**Crystals of three elements: degree of spin polarisation near the Fermi level and density**

The following table gives the degree of spin polarisation near the Fermi level and density for 11 crystals of three elements. Every entry is the result of a PBE calculation performed with Quantum ESPRESSO 7.5.

<table>
<tr><th>crystal</th><th>degree of spin polarisation (%)</th><th>density (g/cm³)</th></tr>
<tr><td>CoNiRu2 (Pmmm)</td><td>6</td><td>10.8</td></tr>
<tr><td>MnPtSb (half-Heusler)</td><td>62</td><td>10.2</td></tr>
<tr><td>Fe2CoNi (P2/m)</td><td>67</td><td>8.3</td></tr>
<tr><td>Mn2NiAg (P4/mmm)</td><td>55</td><td>7.9</td></tr>
<tr><td>TiCrTe2 (P-3m1)</td><td>4</td><td>6.5</td></tr>
<tr><td>Al2CoNi (R3m)</td><td>52</td><td>5.5</td></tr>
<tr><td>LiFeAs (P4/nmm)</td><td>47</td><td>5.2</td></tr>
<tr><td>NbVO4 (Cmmm)</td><td>85</td><td>5.2</td></tr>
<tr><td>TiAl2Ni (Heusler)</td><td>21</td><td>4.7</td></tr>
<tr><td>TiVO4 (Cmmm)</td><td>100</td><td>4.4</td></tr>
<tr><td>Mg2Mn2N (P4/mmm)</td><td>20</td><td>4.0</td></tr>
</table>

I can see no clear relation between degree of spin polarisation near the Fermi level and density in this table. No crystal in the table exceeds CoNiRu2 in density (10.8 g/cm³), and none falls below Mg2Mn2N (4.0 g/cm³). If I take only the 3 crystals that contain cobalt, the mean density comes to 8.2 g/cm³. The remaining crystals give a mean of 6.0 g/cm³.